**Results for crystals of space group I-4m2: density, elastic constant C12 and longitudinal speed of sound**

Here I collect 13 crystals of space group I-4m2 together with their density, elastic constant C12 and longitudinal speed of sound. All values come from my own PBE calculations in VASP 6.6.1.

| crystal | density (g/cm³) | C12 (GPa) | longitudinal speed of sound (km/s) |
|---|---|---|---|
| SiGeO4 | 4.63 | 102.92 | 8.6 |
| AlGa2N3 | 5.07 | 44.44 | 8.0 |
| Al5As2P3 | 2.87 | 29.56 | 6.9 |
| LaTi2TaO8 | 5.61 | 72.38 | 6.5 |
| Al2GaAs2P | 3.72 | 25.68 | 5.8 |
| Mg5Te2SeS2 | 3.09 | 25.73 | 4.5 |
| Zn4BeSe5 | 4.96 | 26.59 | 4.5 |
| ZnCd2S3 | 4.46 | 31.16 | 4.4 |
| In3SbP2 | 4.93 | 23.87 | 4.1 |
| AlGa4Sb5 | 5.05 | 16.32 | 4.1 |
| In3Sb2P | 5.21 | 19.43 | 3.7 |
| In5Sb4As | 5.37 | 17.66 | 3.5 |
| Zn2HgTe2Se | 6.21 | 21.75 | 3.3 |

At one end of the range in longitudinal speed of sound stands SiGeO4 with 8.6 km/s, at the other Zn2HgTe2Se with 3.3 km/s. Broadly, I see elastic constant C12 and longitudinal speed of sound rising and falling together here, in the sense that a higher elastic constant C12 tends to come with a higher longitudinal speed of sound. Compare ZnCd2S3 and Al2GaAs2P. The elastic constant C12 is 31.16 GPa for ZnCd2S3 and 25.68 GPa for Al2GaAs2P, the longitudinal speed of sound 4.4 km/s and 5.8 km/s. Here the crystal with the higher elastic constant C12 has the lower longitudinal speed of sound, contrary to the trend. The 4 crystals that contain antimony have a mean longitudinal speed of sound of 3.8 km/s, the others one of 5.8 km/s.

With PBE, volumes tend to come out slightly larger than measured ones, which makes the densities slightly too low.